**Table of maximum gap near the Fermi level and maximum shift of a host atom for oxygen interstitials**

The following table gives calculated maximum gap near the Fermi level and maximum shift of a host atom for 11 oxygen interstitials. The calculations used r2SCAN as implemented in the unnamed code.

| crystal | crystal structure | defect | max. gap near the Fermi level (eV) | max. shift of a host atom (Å) |
|---|---|---|---|---|
| ZrSiC2 | R3m | O interstitial, cell of 65 atoms | 1.191 | 0.56 |
| HfO2 | P2_1/c | O interstitial, cell of 25 atoms | 4.275 | 0.68 |
| LuTlSe2 | R-3m | O interstitial, cell of 29 atoms | 0.648 | 1.21 |
| GeSn4Te5 | R-3m | O interstitial, cell of 31 atoms | 0.362 | 0.54 |
| YScTa2O8 | P2 | O interstitial, cell of 25 atoms | 4.245 | 0.95 |
| Ga2O3 | C2/m | O interstitial, cell of 31 atoms | 2.814 | 0.97 |
| MgIn2S4 | spinel | O interstitial, cell of 29 atoms | 1.567 | 0.50 |
| Li2PdO2 | Immm | O interstitial, cell of 46 atoms | 0.975 | 0.35 |
| Zn2CdS3 | I-4m2 | O interstitial, cell of 31 atoms | 1.972 | 0.59 |
| CuPbAsO4 | P-1 | O interstitial, cell of 29 atoms | 1.224 | 0.72 |
| Al2O3 | C2/m | O interstitial, cell of 61 atoms | 4.884 | 0.34 |

The maximum shift of a host atom ranges from 0.34 Å for the O interstitial in Al2O3 to 1.21 Å for the O interstitial in LuTlSe2. No consistent trend connects the maximum shift of a host atom with the maximum gap near the Fermi level in this table.